### Table of mean nearest-neighbour distance and band gap for sheets that contain gallium

The data set covers 8 sheets that contain gallium. For each crystal it gives mean nearest-neighbour distance and band gap, calculated with rev-vdW-DF2 using Quantum ESPRESSO.

\begin{tabular}{lrrr}
\hline
crystal & form & mean nearest-neighbour distance (Å) & band gap (eV) \\
\hline
GaIn3Se2S2 & single layer & 2.5135 & 1.5 \\
Ga2GeSe4 & single layer & 2.5715 & 0.0 \\
Ga2In2SeS3 & single layer & 2.4092 & 1.8 \\
GaSe & single layer & 2.4658 & 1.9 \\
GaIn5Se4S2 & 2 layers & 2.5737 & 1.0 \\
GaCCl & single layer & 2.0146 & 0.0 \\
Ga5InTe6 & 2 layers & 2.6003 & 1.1 \\
GaBi2SbTe6 & single layer & 2.9279 & 0.2 \\
\hline
\end{tabular}

The mean nearest-neighbour distance ranges from 2.0146 Å for GaCCl to 2.9279 Å for GaBi2SbTe6. In this table, mean nearest-neighbour distance and band gap show no clear relation.